Antimony-doped crystals: change in volume per atom and density of states near the Fermi level

For 8 antimony-doped crystals the table gives change in volume per atom and density of states near the Fermi level. The numbers were calculated with GFN1-xTB, run in tblite.

```
crystal    crystal structure                      defect  change in volume (%)  DOS within 0.4 eV of the Fermi level (states/eV per atom)
NbMo3S8                 Pmm2  Sb-doped, cell of 24 atoms                  -2.3                                                        0.4
Si5GeSnC5               P3m1  Sb-doped, cell of 36 atoms                   2.2                                                        0.1
Ge6SnC                  P3m1  Sb-doped, cell of 32 atoms                  -0.4                                                        0.2
Nb3S4                 P6_3/m  Sb-doped, cell of 28 atoms                  -0.2                                                        0.8
Ge3C                   P-3m1  Sb-doped, cell of 32 atoms                   1.7                                                        0.1
Si3Ge4Sn                P3m1  Sb-doped, cell of 32 atoms                   0.0                                                        0.2
Si3Ge3C2                 R3m  Sb-doped, cell of 32 atoms                   1.4                                                        0.1
SiGe6Sn                 P3m1  Sb-doped, cell of 32 atoms                   0.0                                                        0.1
```

- Sb-doped Si5GeSnC5 has the largest change in volume per atom in the table, 2.2 %, while Sb-doped NbMo3S8 has the smallest, -2.3 %.
- On the whole, the crystals with a larger change in volume per atom are the ones with a lower density of states near the Fermi level.
- Sb-doped Nb3S4 breaks this: its change in volume per atom is larger than that of Sb-doped NbMo3S8, -0.2 % against -2.3 %, yet its density of states near the Fermi level is higher, 0.8 states/eV per atom against 0.4 states/eV per atom.
- The mean change in volume per atom is 1.2 % for the 4 crystals that contain carbon and -0.6 % for all the others.